The following table summarizes calculated longitudinal speed of sound, density and bulk modulus for 9 crystals that contain lead. The calculations employed MACE-MPA-0 as implemented in MACE.

```
crystal	longitudinal speed of sound (km/s)	density (g/cm³)	bulk modulus (GPa)
Sc2ZrPbO6 (Pmn2_1)	6.09	6.2	145.9
Sr2HfPbO6 (P4/m)	5.59	7.5	133.1
Ti6GaPb (Pm-3)	4.85	6.7	104.7
Si4Ge4SnPb3 (Cm)	3.61	5.8	50.6
Ca3Li3CdPb (R-3m)	3.19	3.4	22.1
Ge2Sn2Pb3C3 (P3m1)	3.18	7.8	61.0
CdPb3Se4 (C2/m)	3.00	7.7	44.7
GeSnPb3 (Cm)	2.35	7.3	30.0
ThPbBr6 (P-31c)	2.15	4.9	12.8
```

The highest longitudinal speed of sound in the table, 6.09 km/s, belongs to Sc2ZrPbO6, and the lowest, 2.15 km/s, to ThPbBr6. In general, the bulk modulus is higher where the longitudinal speed of sound is higher, although the relation is not strict. One departure from the trend concerns Ca3Li3CdPb and CdPb3Se4: the longitudinal speed of sound of Ca3Li3CdPb is higher (3.19 km/s versus 3.00 km/s), yet its bulk modulus (22.1 GPa) is lower than that of CdPb3Se4 (44.7 GPa).